Computed band gaps across crystals of space group P2

This table collects 15 crystals of space group P2. Their band gaps were calculated with VASP at the r2SCAN+rVV10 level. The structures used here were relaxed beforehand with r2SCAN. The mean atomic mass column needs no calculation of its own, since the formula fixes it.

| crystal | mean atomic mass (u) | band gap (eV) |
|---|---|---|
| Zr3WSi5Ge3 | 68.0 | 0.00 |
| ZrTaVSi6 | 54.6 | 0.00 |
| AlW3Mo4 | 120.3 | 0.00 |
| ZrHfCoNi3Si4 | 61.7 | 0.00 |
| Ti3WSi5Ge3 | 57.1 | 0.00 |
| ZrTaMoSi6 | 59.6 | 0.00 |
| ZrTaWSi6 | 69.4 | 0.00 |
| ZnCd5SeS5 | 72.2 | 1.48 |
| TaVAl2O8 | 34.5 | 1.94 |
| MgZnMo2O8 | 34.1 | 2.71 |
| HfGe2SnO8 | 47.5 | 3.02 |
| SiGeSnO6 | 35.0 | 3.55 |
| Hf2GeSnO8 | 56.4 | 3.69 |
| TaNbIn2O8 | 52.6 | 3.87 |
| YScTaNbO8 | 44.6 | 4.12 |

Similar mean atomic mass does not guarantee similar band gap: Ti3WSi5Ge3 has 57.1 u and 0.00 eV, while Hf2GeSnO8 has 56.4 u and 3.69 eV. Looking at mean atomic mass and band gap side by side, most crystals with a higher mean atomic mass show a smaller band gap. An example that goes the other way: the mean atomic mass of ZnCd5SeS5 (72.2 u) is higher than that of ZrTaVSi6 (54.6 u), and still ZnCd5SeS5 has a larger band gap, 1.48 eV compared with 0.00 eV. The 7 crystals that contain oxygen have a mean band gap of 3.27 eV. The others average 0.18 eV.